For each of 7 zinc-doped crystals, the substitution energy and maximum atomic spin moment were calculated with HSE06, using the unnamed plane-wave code, and are entered in the table.

<table>
<tr><th>crystal</th><th>crystal structure</th><th>defect</th><th>substitution energy (eV)</th><th>max. spin moment of an atom (μB)</th></tr>
<tr><td>MnB2</td><td>P6/mmm</td><td>Zn-doped, cell of 24 atoms</td><td>2.3</td><td>3.813</td></tr>
<tr><td>In2Si2O7</td><td>C2/m</td><td>Zn-doped, cell of 33 atoms</td><td>3.3</td><td>0.296</td></tr>
<tr><td>Li7TaO6</td><td>R3</td><td>Zn-doped, cell of 28 atoms</td><td>4.0</td><td>0.111</td></tr>
<tr><td>GeO2</td><td>P3_121</td><td>Zn-doped, cell of 27 atoms</td><td>6.1</td><td>0.798</td></tr>
<tr><td>AlAgO2</td><td>Pna2_1</td><td>Zn-doped, cell of 32 atoms</td><td>6.5</td><td>0.412</td></tr>
<tr><td>SiN2</td><td>Pa-3</td><td>Zn-doped, cell of 48 atoms</td><td>6.5</td><td>0.192</td></tr>
<tr><td>SiO2</td><td>P4_12_12</td><td>Zn-doped, cell of 24 atoms</td><td>10.3</td><td>0.444</td></tr>
</table>

Range of maximum atomic spin moment: from 0.111 μB for Zn-doped Li7TaO6 up to 3.813 μB for Zn-doped MnB2. No clear trend links the maximum atomic spin moment to the substitution energy here. Note on defects: neutral, and energies for atoms swapped with the pure elements.